# Calculated values of volume per atom and density across crystals with the zinc-blende structure

For 11 crystals with the zinc-blende structure, we report the volume per atom and density as obtained from calculations with revPBE+D4, run in the unnamed code. The mean atomic mass listed here follows from the formula and is therefore independent of the calculations.

| crystal | volume per atom (Å³) | density (g/cm³) | mean atomic mass (u) |
|---|---|---|---|
| AlN | 10.3 | 3.307 | 20.49 |
| ZnS | 19.2 | 4.211 | 48.72 |
| InP | 25.4 | 4.756 | 72.90 |
| MnS | 14.7 | 4.927 | 43.50 |
| ZnSe | 22.5 | 5.334 | 72.18 |
| BAs | 13.2 | 5.388 | 42.87 |
| CuI | 26.4 | 5.987 | 95.22 |
| GaN | 11.2 | 6.196 | 41.87 |
| HgS | 25.8 | 7.490 | 116.33 |
| HgTe | 35.0 | 7.794 | 164.09 |
| HgSe | 29.3 | 7.914 | 139.78 |

In general, the mean atomic mass follows the density: where the density is higher, the mean atomic mass is usually higher too. An example that runs the other way is GaN, whose density of 6.196 g/cm³ is higher than the 4.756 g/cm³ of InP, while its mean atomic mass, 41.87 u, is lower than the 72.90 u found for InP. The lower density of InP despite its heavier atoms comes down to the space they occupy. Each atom of InP has 25.4 Å³ of volume, compared with 11.2 Å³ for GaN, and because density is mean atomic mass over volume per atom, the extra room outweighs the extra mass.